Crystals with the half-Heusler structure that contain antimony: formation energy, lattice thermal conductivity at 300 K and mean nearest-neighbour distance

Let's look at 7 crystals with the half-Heusler structure that contain antimony. We use UPET 0.3.1 with PET-OMat-S to calculate their formation energy, lattice thermal conductivity at 300 K and mean nearest-neighbour distance, and the table sums them up.

| crystal | formation energy (eV/atom) | lattice thermal conductivity at 300 K (W/(m K)) | mean nearest-neighbour distance (Å) |
|---|---|---|---|
| VRuSb | -0.20 | 13 | 2.616 |
| ScNiSb | -0.88 | 13 | 2.643 |
| LuNiSb | -0.88 | 11 | 2.709 |
| ScPdSb | -1.01 | 12 | 2.762 |
| ScPtSb | -1.15 | 11 | 2.767 |
| LuPdSb | -1.07 | 7 | 2.823 |
| YPtSb | -1.21 | 4 | 2.864 |

Lattice thermal conductivity at 300 K and mean nearest-neighbour distance tend to pull in opposite directions here: a higher lattice thermal conductivity at 300 K usually comes with a smaller mean nearest-neighbour distance. Take ScPdSb and LuNiSb. The lattice thermal conductivity at 300 K of ScPdSb is higher, 12 W/(m K) against 11 W/(m K), but its mean nearest-neighbour distance, 2.762 Å, is larger than that of LuNiSb, 2.709 Å. The lattice thermal conductivity at 300 K decreases all the way along this series, where only one element moves down its group: ScNiSb 13 W/(m K), ScPdSb 12 W/(m K), ScPtSb 11 W/(m K). We get a mean lattice thermal conductivity at 300 K of 12 W/(m K) for the 3 crystals that contain scandium and 9 W/(m K) for all the others.